We ran PBEsol in Quantum ESPRESSO on 6 crystals of space group Cm. What came out is the minimum direct gaps you see in the table. Structures first, then these numbers. The structures were relaxed with PBE+D3(BJ). One column doesn't come from the calculations: the mean atomic mass. You get that from the formula.

```json
[
  {"crystal": "AlB2PN2", "mean atomic mass (u)": 17.9, "minimum direct gap (eV)": 1.8},
  {"crystal": "AsPN2Cl4", "mean atomic mass (u)": 34.5, "minimum direct gap (eV)": 2.9},
  {"crystal": "Br2Cl3F3", "mean atomic mass (u)": 40.4, "minimum direct gap (eV)": 1.5},
  {"crystal": "Sn3Se2S4", "mean atomic mass (u)": 71.4, "minimum direct gap (eV)": 0.8},
  {"crystal": "WMoSeS3", "mean atomic mass (u)": 75.8, "minimum direct gap (eV)": 1.3},
  {"crystal": "AsPI4N2", "mean atomic mass (u)": 80.2, "minimum direct gap (eV)": 1.3}
]
```

The minimum direct gap and the mean atomic mass mostly pull in opposite directions. The crystals with the larger minimum direct gap tend to have the lower mean atomic mass. But look at AsPI4N2 and Sn3Se2S4. AsPI4N2 has the larger minimum direct gap, 1.3 eV against 0.8 eV. Yet its mean atomic mass is higher: 80.2 u against 71.4 u. Average the minimum direct gap over the 3 crystals that contain phosphorus. You get 2.0 eV. Over the rest, 1.2 eV. For the minimum direct gap, the two ends are AsPN2Cl4 at 2.9 eV and Sn3Se2S4 at 0.8 eV.